## Volume per atom and density, computed for crystals of space group P-3m1

This table covers 9 crystals of space group P-3m1. Their volume per atom and density were calculated with PBE using VASP. The column of mean atomic masses is taken from the formulas and not from the calculations.

| crystal | volume per atom (Å³) | mean atomic mass (u) | density (g/cm³) |
|---|---|---|---|
| Ta2H3 | 8.72 | 73 | 13.9 |
| Ta2SiN2 | 13.57 | 84 | 10.2 |
| Ga2F3 | 14.46 | 39 | 4.5 |
| Al2Ru3 | 14.98 | 71 | 7.9 |
| Al4Ni | 15.00 | 33 | 3.7 |
| Ag | 17.82 | 108 | 10.1 |
| GaIn2P3 | 19.84 | 65 | 5.5 |
| LiGe2As3 | 19.99 | 63 | 5.2 |
| K2As3 | 31.36 | 61 | 3.2 |

In this set the volume per atom is largest for K2As3 (31.36 Å³) and smallest for Ta2H3 (8.72 Å³). In most cases, a crystal whose volume per atom is larger has a lower density.

Compared with Ga2F3, Ag has a larger volume per atom, 17.82 Å³ against 14.46 Å³. Even so, its density of 10.1 g/cm³ is higher than that of Ga2F3, 4.5 g/cm³. Although Ag has the larger volume per atom, it is the denser of the two because its atoms are heavier on average: 108 u against 39 u for Ga2F3. Density is the mean atomic mass divided by the volume per atom, so the heavier atoms outweigh the extra room.